Using Quantum ESPRESSO at the WC level, I obtained the Fermi velocity and density of states near the Fermi level of 13 crystals of two elements, as listed below. The structures used here had already been relaxed with r2SCAN. Unlike the other columns, the mean atomic mass comes from the formula and not from any calculation.

```json
[
  {"crystal": "CdAg", "structure": "CsCl type", "mean Fermi velocity (×10⁵ m/s)": 15.6, "DOS within 0.2 eV of the Fermi level (states/eV per atom)": 0.250, "mean atomic mass (u)": 110.1},
  {"crystal": "Cu3Ag", "structure": "C2/m", "mean Fermi velocity (×10⁵ m/s)": 10.0, "DOS within 0.2 eV of the Fermi level (states/eV per atom)": 0.298, "mean atomic mass (u)": 74.6},
  {"crystal": "LaC2", "structure": "I4/mmm", "mean Fermi velocity (×10⁵ m/s)": 7.4, "DOS within 0.2 eV of the Fermi level (states/eV per atom)": 0.342, "mean atomic mass (u)": 54.3},
  {"crystal": "PtB", "structure": "Cmcm", "mean Fermi velocity (×10⁵ m/s)": 5.6, "DOS within 0.2 eV of the Fermi level (states/eV per atom)": 0.359, "mean atomic mass (u)": 102.9},
  {"crystal": "ZrS", "structure": "NiAs type", "mean Fermi velocity (×10⁵ m/s)": 3.7, "DOS within 0.2 eV of the Fermi level (states/eV per atom)": 0.414, "mean atomic mass (u)": 61.6},
  {"crystal": "SiSn", "structure": "I-4m2", "mean Fermi velocity (×10⁵ m/s)": 12.2, "DOS within 0.2 eV of the Fermi level (states/eV per atom)": 0.414, "mean atomic mass (u)": 73.4},
  {"crystal": "Al2In", "structure": "CdI2 type", "mean Fermi velocity (×10⁵ m/s)": 13.0, "DOS within 0.2 eV of the Fermi level (states/eV per atom)": 0.426, "mean atomic mass (u)": 56.3},
  {"crystal": "CdTe", "structure": "rock salt", "mean Fermi velocity (×10⁵ m/s)": 5.6, "DOS within 0.2 eV of the Fermi level (states/eV per atom)": 0.493, "mean atomic mass (u)": 120.0},
  {"crystal": "MgZr", "structure": "R-3m", "mean Fermi velocity (×10⁵ m/s)": 4.3, "DOS within 0.2 eV of the Fermi level (states/eV per atom)": 0.607, "mean atomic mass (u)": 57.8},
  {"crystal": "NbS", "structure": "WC type", "mean Fermi velocity (×10⁵ m/s)": 5.6, "DOS within 0.2 eV of the Fermi level (states/eV per atom)": 0.622, "mean atomic mass (u)": 62.5},
  {"crystal": "Mn2Al", "structure": "I4/mmm", "mean Fermi velocity (×10⁵ m/s)": 2.1, "DOS within 0.2 eV of the Fermi level (states/eV per atom)": 0.943, "mean atomic mass (u)": 45.6},
  {"crystal": "KC2", "structure": "I4/mmm", "mean Fermi velocity (×10⁵ m/s)": 1.0, "DOS within 0.2 eV of the Fermi level (states/eV per atom)": 1.345, "mean atomic mass (u)": 21.0},
  {"crystal": "KO2", "structure": "I4/mmm", "mean Fermi velocity (×10⁵ m/s)": 1.3, "DOS within 0.2 eV of the Fermi level (states/eV per atom)": 1.624, "mean atomic mass (u)": 23.7}
]
```

Crystals with a higher Fermi velocity mostly have a lower density of states near the Fermi level. Not every pair follows this. For Al2In the Fermi velocity is 13.0 ×10⁵ m/s and for LaC2 it is 7.4 ×10⁵ m/s, so Al2In has the higher Fermi velocity, yet the density of states near the Fermi level of Al2In, 0.426 states/eV per atom, is higher than that of LaC2, 0.342 states/eV per atom. The Fermi velocity is highest for CdAg, with 15.6 ×10⁵ m/s, and lowest for KC2, with 1.0 ×10⁵ m/s.